# Films that contain germanium: surface energy, density of states near the Fermi level and mean nearest-neighbour distance

This record gives calculated surface energy, density of states near the Fermi level and mean nearest-neighbour distance for 10 films that contain germanium. The calculations were run in CP2K with PBEsol.

| crystal | crystal structure | film | surface energy (J/m²) | DOS within 0.2 eV of the Fermi level (states/eV per atom) | mean nearest-neighbour distance (Å) |
|---|---|---|---|---|---|
| TaGe2(0001) | P6_222 | 11.2 Å | 1.932 | 0.7 | 2.617 |
| TiGe2(010) | Fddd | 10.7 Å | 1.508 | 0.5 | 2.618 |
| PdGe(001) | Pnma | 6.3 Å | 1.384 | 0.5 | 2.494 |
| PtIrGe2(100) | Pmn2_1 | 3.7 Å | 1.279 | 0.7 | 2.491 |
| NiPdGe2(100) | Pmn2_1 | 3.5 Å | 1.232 | 0.6 | 2.463 |
| NiPtGe2(100) | Pmn2_1 | 3.6 Å | 1.143 | 0.4 | 2.486 |
| YGe(010) | Cmcm | 10.8 Å | 1.076 | 0.5 | 2.846 |
| NiPdSiGe(110) | Pmm2 | 7.0 Å | 0.990 | 0.4 | 2.424 |
| Si3Ge4Sn2C(010) | Imm2 | 6.0 Å | 0.918 | 0.4 | 2.373 |
| GeSb2Te2Se2(10-11) | R-3m | 7.1 Å | 0.366 | 0.4 | 2.699 |

YGe(010) came out with the largest mean nearest-neighbour distance, 2.846 Å. At the other end, Si3Ge4Sn2C(010) gave 2.373 Å. The mean nearest-neighbour distance did not follow the density of states near the Fermi level in any evident way.